### Calculated bulk modulus, density, Young's modulus and formation energy, crystals of space group Cmcm that contain arsenic

6 crystals of space group Cmcm that contain arsenic, each with its bulk modulus, density, Young's modulus and formation energy. The numbers come from my MACE-MPA-0 calculations in MACE.

| crystal | bulk modulus (GPa) | density (g/cm³) | Young's modulus (GPa) | formation energy (eV/atom) |
|---|---|---|---|---|
| EuRh2SiAs | 88 | 8.49 | 120.7 | −0.948 |
| Al3SbAs2 | 72 | 4.87 | 76.6 | −0.137 |
| CdAgAsO4 | 89 | 5.99 | 68.6 | −1.139 |
| Li9Sb2As | 33 | 2.84 | 64.0 | −0.644 |
| Al3Sb2As | 57 | 5.09 | 53.7 | −0.048 |
| Ti2As2O | 37 | 3.62 | 39.5 | −1.237 |

The density ranges from 2.84 g/cm³ for Li9Sb2As to 8.49 g/cm³ for EuRh2SiAs. Crystals with a higher bulk modulus mostly have a higher density too. Al3SbAs2 and Al3Sb2As go against this. Al3SbAs2 has the higher bulk modulus (72 GPa against 57 GPa), yet its density is lower: 4.87 g/cm³ against 5.09 g/cm³. I split the table: 3 crystals contain antimony, with a mean density of 4.27 g/cm³. The rest have a mean of 6.03 g/cm³.